Calculated maximum gap near the Fermi level, maximum atomic spin moment, change in volume per atom and distance to the site's neighbours of point defects in crystals that contain oxygen

Each row of the table is one of 12 point defects in crystals that contain oxygen, and the columns give its maximum gap near the Fermi level, maximum atomic spin moment, change in volume per atom and distance to the site's neighbours. The numbers were calculated in Quantum ESPRESSO with LDA.

```
crystal   crystal structure                                          defect  max. gap near the Fermi level (eV)  max. spin moment of an atom (μB)  change in volume (%)  mean distance to neighbours (Å)
Li2MnO3                C2/m                      Pt-doped, cell of 36 atoms                               0.735                               2.6                  4.49                           2.0938
Li7TaO6                  R3                                        14.3% Ni                               0.868                               0.9                  2.34                           2.0871
SnO2                 rutile  6.25% N, +3% biaxial strain in the (001) plane                               0.559                               0.7                  0.48                           2.1083
ZrO2                 Pca2_1                                         6.25% N                               2.740                               0.6                  0.65                           2.1410
LaAlO3                 R-3c                                         8.33% N                               2.515                               0.5                  0.73                           1.9194
SrTiO3               I4/mcm                                         16.7% N                               0.914                               0.5                  1.87                           1.9725
SbPO5                  C2/c                       N-doped, cell of 28 atoms                               1.841                               0.5                  0.69                           1.6230
In2Si2O7               C2/m                                         4.76% N                               1.708                               0.4                  0.65                           1.6625
In2O3                  R-3c                                          25% Li                               2.234                               0.3                 -4.23                           2.1367
Na2SO4                 Fddd                                           25% V                               3.995                               0.1                  3.14                           1.6994
LiAlO2                 R-3m                      Cd-doped, cell of 64 atoms                               5.080                               0.1                  4.99                           2.2681
Si2CO6                   C2                      Al-doped, cell of 36 atoms                               5.972                               0.1                  6.16                           1.7081
```

On average, the maximum atomic spin moment is 1.2 μB for the 3 crystals that contain lithium, and 0.4 μB for the rest. The maximum atomic spin moment and the maximum gap near the Fermi level mostly move in opposite directions: a larger maximum atomic spin moment usually comes with a smaller maximum gap near the Fermi level. Compare ZrO2 with 6.25% N with In2Si2O7 with 4.76% N. Although ZrO2 with 6.25% N has the larger maximum atomic spin moment (0.6 μB, against 0.4 μB), its maximum gap near the Fermi level of 2.740 eV is larger than the 1.708 eV of In2Si2O7 with 4.76% N.